## Elastic constant C12 and elastic constant C13 of crystals of three elements

This table reports calculated elastic constant C12 and elastic constant C13 for 8 crystals of three elements. The calculations used r2SCAN in the unnamed plane-wave code.

| crystal | C12 (GPa) | C13 (GPa) |
|---|---|---|
| LiGaTe2 (I-42d) | 18.7 | 26 |
| Al3As2P (I-4m2) | 30.3 | 59 |
| Cd4SeS3 (P3m1) | 49.4 | 42 |
| Li8TiO6 (P6_3cm) | 50.9 | 47 |
| HfSiC2 (P3m1) | 97.7 | 103 |
| Ga2InN3 (P6_3mc) | 113.7 | 96 |
| TaNbP2 (P-6m2) | 118.3 | 151 |
| TaNbC2 (P4/nmm) | 246.3 | 130 |

The elastic constant C12 of TaNbC2, 246.3 GPa, is the highest elastic constant C12 in the set. At the other end lies LiGaTe2, with 18.7 GPa. The data show a tendency for the elastic constant C12 to be higher in crystals whose elastic constant C13 is higher. The tendency does not hold for Al3As2P relative to Cd4SeS3: with 59 GPa against 42 GPa, Al3As2P has the higher elastic constant C13, but its elastic constant C12 of 30.3 GPa is lower than that of Cd4SeS3, 49.4 GPa.